Calculated elastic constant C11, elastic constant C12 and density of crystals of four elements

The table lists 8 crystals of four elements with their elastic constant C11, elastic constant C12 and density, calculated with PET-OMAD-S in UPET 0.3.1.

| crystal | structure | C11 (GPa) | C12 (GPa) | density (g/cm³) |
|---|---|---|---|---|
| Na2LiInP2 | P-4m2 | 85.98 | 11 | 3.13 |
| NaAg2SbS4 | I-42m | 55.17 | 41 | 4.14 |
| SrAl2InSb | P3m1 | 55.24 | 35 | 4.58 |
| Zn3Be2Te3Se2 | R3m | 97.18 | 37 | 5.35 |
| Zn2CdHgTe4 | P3m1 | 64.06 | 35 | 6.35 |
| HfTiMoN3 | P3m1 | 329.58 | 186 | 9.84 |
| LiCuRhBi | F-43m | 89.71 | 107 | 10.15 |
| InCuAu2Sb | P3m1 | 121.52 | 94 | 11.69 |

The density and the elastic constant C12 tend to increase together. An exception is Zn2CdHgTe4: its density is higher than that of NaAg2SbS4 (6.35 g/cm³ against 4.14 g/cm³), yet its elastic constant C12 is lower (35 GPa against 41 GPa). InCuAu2Sb and HfTiMoN3 likewise depart from the tendency. The density of InCuAu2Sb is higher (11.69 g/cm³ against 9.84 g/cm³), but its elastic constant C12, at 94 GPa, is lower than the 186 GPa of HfTiMoN3. The density ranges from 3.13 g/cm³ for Na2LiInP2 to 11.69 g/cm³ for InCuAu2Sb.